This table gives the band gaps of 7 crystals of space group P3_221 as calculated with WC in ABINIT 10.8.3. The geometries come from a prior relaxation with PBEsol, a method other than the one used for the properties. The column of mean atomic mass comes from the formula, not from the calculations.

| crystal | mean atomic mass (u) | band gap (eV) |
|---|---|---|
| TiO2 | 26.62 | 3.4 |
| GeO2 | 34.88 | 3.4 |
| SnO2 | 50.24 | 1.7 |
| CO2 | 14.67 | 6.2 |
| SiO2 | 20.03 | 5.7 |
| SiS2 | 30.74 | 2.2 |
| GeS2 | 45.58 | 1.7 |

Crystals with a larger band gap tend to have a lower mean atomic mass. The tendency does not hold for GeO2 compared with SiS2. With 3.4 eV its band gap is larger than the 2.2 eV of SiS2, while its mean atomic mass of 34.88 u is higher than 30.74 u.